This table covers 9 films that contain aluminium. For each it gives ionisation energy, mean nearest-neighbour distance and band gap, as calculated with PBE using VASP.

| crystal | crystal structure | film | ionisation energy (eV) | mean nearest-neighbour distance (Å) | band gap (eV) |
|---|---|---|---|---|---|
| ScAlO3(001) | Pnma | 7.5 Å | 6.46 | 1.926 | 3.621 |
| Al4InAs2P3(11-20) | R3m | 4.0 Å | 5.76 | 2.357 | 2.075 |
| AlInP2(11-20) | R3m | 4.0 Å | 5.75 | 2.365 | 2.083 |
| Al3Ga2As2P3(11-20) | R3m | 7.9 Å | 5.42 | 2.384 | 1.249 |
| Al2GaAsN2(100) | P2_1 | 10.3 Å | 5.37 | 1.995 | 1.458 |
| AlInAsP(11-20) | R3m | 8.2 Å | 5.31 | 2.450 | 1.367 |
| AlGa4Sb5(11-20) | R3m | 4.4 Å | 4.88 | 2.646 | 1.010 |
| Al2CO(11-20) | P-6m2 | 5.2 Å | 4.83 | 1.943 | 1.743 |
| Al2Ga2BiSb2As(11-20) | – | 9 Å, As at the surface | 4.70 | 2.608 | 0.679 |

Most pairs of crystals follow one pattern. The one with the larger band gap also has the higher ionisation energy. Not every pair fits. For Al2CO(11-20) the band gap is 1.743 eV, for Al3Ga2As2P3(11-20) it is 1.249 eV, so Al2CO(11-20) has the larger band gap. Its ionisation energy, 4.83 eV, is still lower than that of Al3Ga2As2P3(11-20), 5.42 eV. ScAlO3(001) has the highest ionisation energy in the table, 6.46 eV. Al2Ga2BiSb2As(11-20) has the lowest ionisation energy, 4.70 eV. The table can be split by whether the crystals contain gallium. The 4 that do have a mean ionisation energy of 5.09 eV. The others have a mean of 5.62 eV.